The following table gives the minimum direct gaps of 10 crystals that contain phosphorus. The values are results of r2SCAN calculations carried out in the unnamed plane-wave code. The column of mean atomic mass derives from the formula alone, not from the calculations.

```
crystal	structure	mean atomic mass (u)	minimum direct gap (eV)
K4PI	R-3m	52	0.407
InB3Sb2P2	R3m	57	0.221
Be3P2	Ia-3	18	1.221
GaIn3As2P2	P-4m2	78	0.635
Sb4PIO4	C2/m	71	0.301
Na3P	ReO3 type	25	0.790
Al3As2P	Cmc2_1	44	2.492
Zn3P2	P4_2/nmc	52	0.684
RuP3	P-1	48	1.335
GaB2SbP2	P3m1	46	0.637
```

The largest minimum direct gap belongs to Al3As2P (2.492 eV) and the smallest to InB3Sb2P2 (0.221 eV). Sorting the table by mean atomic mass shows the minimum direct gap decreasing for the most part. The tendency fails for GaIn3As2P2 relative to InB3Sb2P2: the mean atomic mass is higher for GaIn3As2P2 (78 u, as against 57 u), whereas the minimum direct gap is larger (0.635 eV, as against 0.221 eV). A mean minimum direct gap of 0.386 eV is found for the 3 crystals that contain antimony, and of 1.081 eV for the rest.